Maximum atomic spin moment and density of states near the Fermi level computed for films that contain boron

The table lists 7 films that contain boron with their maximum atomic spin moment and density of states near the Fermi level. Every value comes from my r2SCAN calculations in VASP. The atomic positions and cells were taken from a prior PBE relaxation.

| crystal | crystal structure | film | max. spin moment of an atom (μB) | DOS within 0.2 eV of the Fermi level (states/eV per atom) |
|---|---|---|---|---|
| MnB(001) | Pnma | 4.1 Å | 3.5 | 0.540 |
| Fe4B3(001) | C2/c | 3.7 Å | 2.8 | 0.383 |
| Mn3CoB4(001) | – | 8 Å, Co at the surface | 2.6 | 0.482 |
| Mn3FeB4(001) | – | 8 Å, Fe at the surface | 2.5 | 0.392 |
| Mn3CrB4(001) | – | 8 Å, Cr at the surface | 2.5 | 0.486 |
| FeB(001) | Cmcm | 10.3 Å | 2.2 | 0.546 |
| CeB6(111) | Pm-3m | 9.5 Å | 0.9 | 0.239 |

In this table, density of states near the Fermi level does not follow maximum atomic spin moment in any consistent direction. Of all the crystals here, FeB(001) has the highest density of states near the Fermi level, 0.546 states/eV per atom, and CeB6(111) the lowest density of states near the Fermi level, 0.239 states/eV per atom.